## Computed minimum direct gaps of crystals that contain sulfur

Elk 10.4.9 calculations at the PW91 level provide the minimum direct gaps listed here for 9 crystals that contain sulfur. Structures used here come from an earlier relaxation with PBE. The column for mean atomic mass is derived from the formula alone.

```
crystal	structure	mean atomic mass (u)	minimum direct gap (eV)
LiGaS2	R3m	35.20	1.60
ZnS	P6_3mc	48.72	2.01
GaCuS2	R3m	49.35	0.24
ZnS	wurtzite	48.72	2.04
Cd3Se2S	I-4m2	87.87	0.58
CdS	zinc blende	72.23	1.00
MgS	wurtzite	28.18	3.37
Mg3Se2S	I-4m2	43.82	2.68
CdS	wurtzite	72.23	1.07
```

With 3.37 eV, MgS has the largest minimum direct gap listed, while GaCuS2 has the smallest at 0.24 eV. Crystals with a larger minimum direct gap mostly have a lower mean atomic mass. Not every pair follows this. For ZnS (wurtzite), the minimum direct gap is larger than for LiGaS2 (2.04 eV against 1.60 eV), but the mean atomic mass is higher (48.72 u against 35.20 u).